Work function, mean nearest-neighbour distance and surface energy calculated for films that contain copper

The table below lists the work function, mean nearest-neighbour distance and surface energy of 12 films that contain copper. All values were calculated with PBEsol in GPAW.

```
crystal        crystal structure   film  work function (eV)  mean nearest-neighbour distance (Å)  surface energy (J/m²)
MgCuBi(110)         half-Heusler  4.5 Å               3.679                                 2.60                    0.7
InCuAgSn(100)             Pmn2_1  4.1 Å               4.303                                 2.61                    0.8
AlCu2Au(110)                Pmmm  4.4 Å               4.766                                 2.59                    1.1
Al5Cu3Ir(010)               Imm2  6.5 Å               4.608                                 2.52                    1.2
AlGaCu(110)         half-Heusler  8.1 Å               4.713                                 2.49                    1.3
Al2Cu(110)          antifluorite  4.1 Å               4.480                                 2.46                    1.4
Al4CuRu(101)              P4/mmm  6.7 Å               4.345                                 2.44                    1.4
AlCu(010)                 P2_1/m  6.8 Å               4.216                                 2.44                    1.5
Al2CuRh(110)              P4/mmm  6.3 Å               4.745                                 2.54                    1.6
Cu5Pt(10-10)               P-3m1  9.0 Å               4.845                                 2.49                    1.8
CoCu2(11-20)           CdI2 type  5.0 Å               4.530                                 2.38                    2.2
CoCu(11-20)                 R-3m  4.9 Å               4.534                                 2.37                    2.3
```

At the upper end of the surface energy values is CoCu(11-20), with 2.3 J/m². At the lower end is MgCuBi(110), with 0.7 J/m². In most cases, a larger mean nearest-neighbour distance goes together with a lower surface energy. One exception: Cu5Pt(10-10) has a larger mean nearest-neighbour distance than Al4CuRu(101) (2.49 Å against 2.44 Å), while the surface energy of Cu5Pt(10-10) is higher (1.8 J/m² against 1.4 J/m²). Another exception is Al2CuRh(110) compared with AlGaCu(110). The mean nearest-neighbour distance of Al2CuRh(110) is larger, at 2.54 Å versus 2.49 Å, but its surface energy (1.6 J/m²) is higher than that of AlGaCu(110) (1.3 J/m²).